**Mean nearest-neighbour distance and formation energy for a set of crystals of space group I4/mmm that contain nitrogen**

Here we consider 13 crystals of space group I4/mmm that contain nitrogen and report their mean nearest-neighbour distance and formation energy, which were calculated at the PET-MAD-S 1.6 level with UPET 0.3.1. The mean atomic mass is not a result of the calculations but follows directly from the chemical formula.

```
crystal    mean nearest-neighbour distance (Å)  formation energy (eV/atom)  mean atomic mass (u)
Sc4AlN5                                 2.1293                      -2.006                 27.68
Y2Sc2GaN5                               2.1578                      -1.647                 40.75
Ga2InN3                                 2.0776                      -0.033                 49.38
Hf5C2N3                                 2.2654                      -1.654                 95.85
TiV2N3                                  2.0315                      -1.455                 31.96
MgN2                                    1.5108                       0.014                 17.44
Ta2Nb3CN4                               2.1767                      -1.042                 70.87
Ta4CN2                                  2.1705                      -0.919                109.12
TiNb2N3                                 2.1202                      -1.437                 45.95
Ca2ZnN2                                 2.0485                      -0.893                 34.71
Hf4NbN5                                 2.2281                      -1.768                 87.69
TiTa2N3                                 2.1137                      -1.363                 75.30
Li2GeN2                                 1.8450                      -0.223                 22.90
```

In terms of mean nearest-neighbour distance, the table spans from MgN2, at 1.5108 Å, up to Hf5C2N3, at 2.2654 Å. In most cases, a crystal with a higher mean atomic mass than another also has a larger mean nearest-neighbour distance. An example of an exception is provided by Ga2InN3 and Sc4AlN5. The mean atomic mass is higher for Ga2InN3 (49.38 u) than for Sc4AlN5 (27.68 u), but the mean nearest-neighbour distance is smaller for Ga2InN3, at 2.0776 Å against 2.1293 Å. Moving one element down its group does not shift the mean nearest-neighbour distance in a single direction, as the series TiV2N3 2.0315 Å, TiNb2N3 2.1202 Å, TiTa2N3 2.1137 Å shows.